The following table holds calculated values of the density and lattice parameter a for 11 crystals of space group P-4m2 that contain oxygen. The calculations were done with PBE in ABINIT 10.8.3.

```json
[
  {"crystal": "MgZnO2", "density (g/cm³)": 4.1, "a (Å)": 3.28},
  {"crystal": "TiGeO4", "density (g/cm³)": 5.0, "a (Å)": 3.31},
  {"crystal": "ZnCdO2", "density (g/cm³)": 6.0, "a (Å)": 3.41},
  {"crystal": "HfGeO4", "density (g/cm³)": 8.0, "a (Å)": 3.45},
  {"crystal": "ZrGeO4", "density (g/cm³)": 5.7, "a (Å)": 3.46},
  {"crystal": "ZrTiO4", "density (g/cm³)": 5.2, "a (Å)": 3.51},
  {"crystal": "LuTaO4", "density (g/cm³)": 10.2, "a (Å)": 3.56},
  {"crystal": "YTaO4", "density (g/cm³)": 7.9, "a (Å)": 3.58},
  {"crystal": "HfSnO4", "density (g/cm³)": 8.6, "a (Å)": 3.59},
  {"crystal": "ZrHf3O8", "density (g/cm³)": 9.2, "a (Å)": 3.60},
  {"crystal": "ZrHfO4", "density (g/cm³)": 8.1, "a (Å)": 3.61}
]
```

Where the density is higher, the lattice parameter a is mostly larger too. Against this tendency, LuTaO4 has a higher density than ZrHfO4 (10.2 g/cm³ against 8.1 g/cm³) and still a smaller lattice parameter a (3.56 Å against 3.61 Å). When one element is exchanged for heavier members of the same group, as in TiGeO4 5.0 g/cm³, ZrGeO4 5.7 g/cm³, HfGeO4 8.0 g/cm³, the density rises at each step.